# Table of band gap and ionisation energy for films with (11-20) faces

For 12 films with (11-20) faces, we calculated the band gap and ionisation energy with PBEsol in VASP, and the results are listed in the table. The structures used here had already been relaxed with another method, PBE.

| crystal | crystal structure | film | band gap (eV) | ionisation energy (eV) |
|---|---|---|---|---|
| LiNbO3(11-20) | R3c | 7.8 Å | 3.02 | 7.228 |
| BN(11-20) | wurtzite | 5.1 Å | 3.84 | 6.619 |
| LiScS2(11-20) | R-3m | 3.7 Å | 2.85 | 6.278 |
| ZnCd2S3(11-20) | P3m1 | 6.1 Å | 1.87 | 5.972 |
| Cd2TeSe(11-20) | P3m1 | 11.3 Å | 1.18 | 5.493 |
| InN(11-20) | wurtzite | 7.1 Å | 0.51 | 5.406 |
| Ge(11-20) | P6_3/mmc | 4.1 Å, H-capped | 2.61 | 5.383 |
| CuAgCl2(11-20) | P3m1 | 3.9 Å | 1.41 | 5.218 |
| AlInSbAs(11-20) | R3m | 8.7 Å | 0.89 | 4.953 |
| Al4C3(11-20) | R-3m | 8.4 Å | 0.95 | 4.811 |
| SnPbO2(11-20) | R3m | 3.8 Å | 2.07 | 4.593 |
| Li3As(11-20) | P6/mmm | 11.3 Å | 0.81 | 4.001 |

A larger band gap usually goes with a higher ionisation energy in this table. This is a tendency, and it has exceptions. The tendency does not hold everywhere. Take SnPbO2(11-20) and InN(11-20): SnPbO2(11-20) has the larger band gap, 2.07 eV against 0.51 eV, but its ionisation energy of 4.593 eV is lower than the 5.406 eV of InN(11-20). The highest ionisation energy in the table belongs to LiNbO3(11-20), at 7.228 eV, and the lowest to Li3As(11-20), at 4.001 eV.